Films that contain selenium compared by ionisation energy and band gap

I run PBE calculations in GPAW for 16 films that contain selenium, and the table shows the resulting ionisation energy and band gap. These values use structures that I first relax with PBEsol.

```
crystal            crystal structure    film  ionisation energy (eV)  band gap (eV)
Hg2TeSe(11-20)                   R3m  11.2 Å                   5.006          0.386
MgCd3Se2S2(010)                   Cm   8.4 Å                   6.024          1.921
Cd5SeS4(100)                    Imm2   4.2 Å                   5.891          2.261
NaBiSe2(11-20)                   R3m   4.9 Å                   5.364          1.455
ZnSe(110)                zinc blende  11.9 Å                   5.651          1.790
CdHgSeS(11-20)                   R3m   6.4 Å                   5.540          1.192
Sn2PbTe2Se(11-20)               P3m1   8.8 Å                   4.379          0.698
Bi3SbTe3Se3(010)                  Cm   4.2 Å                   4.536          1.333
ZnCdTeSe(11-20)                 P3m1   8.6 Å                   5.543          1.798
Pb5TeSe4(110)                   C2/m   8.2 Å                   4.447          1.008
Zn2CdSe3(10-10)               P6_3mc   3.5 Å                   5.446          2.163
Sb2Te2Se(010)                   C2/m   4.2 Å                   4.510          1.261
In2Se3(110)                     Imm2   3.9 Å                   5.406          1.797
GeSe2(110)                     I-42d  10.2 Å                   5.680          1.359
Cd3TeSe2(11-20)                 P3m1   8.8 Å                   5.518          1.425
Cd2HgTe2Se(11-20)               P3m1   6.7 Å                   5.157          1.261
```

As a rule, though not a strict one, a crystal with a higher ionisation energy also has a larger band gap. Against this tendency, GeSe2(110) has a higher ionisation energy than Zn2CdSe3(10-10) (5.680 eV against 5.446 eV) and yet a smaller band gap (1.359 eV against 2.163 eV). The ionisation energy ranges from 4.379 eV for Sn2PbTe2Se(11-20) up to 6.024 eV for MgCd3Se2S2(010). Averaged over the crystals that contain tellurium, 8 in all, the ionisation energy is 4.887 eV. For the rest it is 5.625 eV.